## Density, mean nearest-neighbour distance and formation energy in crystals of space group Amm2

Calculations with PBEsol in VASP gave the density, mean nearest-neighbour distance and formation energy of 12 crystals of space group Amm2. The table shows the results. The mean atomic mass is set by the formula of each crystal. The calculations do not affect it.

```
crystal      mean atomic mass (u)  density (g/cm³)  mean nearest-neighbour distance (Å)  formation energy (eV/atom)
Mg10AlAs                    28.75              2.3                               2.9955                       -0.03
TiSnPb2S6                   77.33              4.7                               2.4106                       -0.57
SiGe7                       67.06              5.0                               2.4277                        0.00
CaZnCd2O4                   49.28              5.4                               2.0768                       -1.57
SrTi2SnO6                   39.81              5.4                               1.9794                       -2.82
Ti4Cr4CN7                   31.84              5.9                               2.0384                       -1.14
WSiO5                       41.70              6.0                               1.8150                       -2.14
NbAlSn2O6                   45.33              6.1                               1.9590                       -2.22
VMnB2                       31.88              6.3                               1.9766                       -0.69
Ga3SbN4                     48.37              6.3                               1.9820                       -0.10
Co2Ni3RuSi3                 53.25              7.9                               2.2478                       -0.51
Ti2Ta2NbVC6                 56.13              9.0                               2.1298                       -0.73
```

In most cases, a higher formation energy comes with a larger mean nearest-neighbour distance. VMnB2 and CaZnCd2O4 break the pattern. The formation energy is -0.69 eV/atom for VMnB2 and -1.57 eV/atom for CaZnCd2O4. The mean nearest-neighbour distance is 1.9766 Å for VMnB2 and 2.0768 Å for CaZnCd2O4, so that of VMnB2 is smaller. The smallest mean nearest-neighbour distance belongs to WSiO5 (1.8150 Å). The largest belongs to Mg10AlAs (2.9955 Å).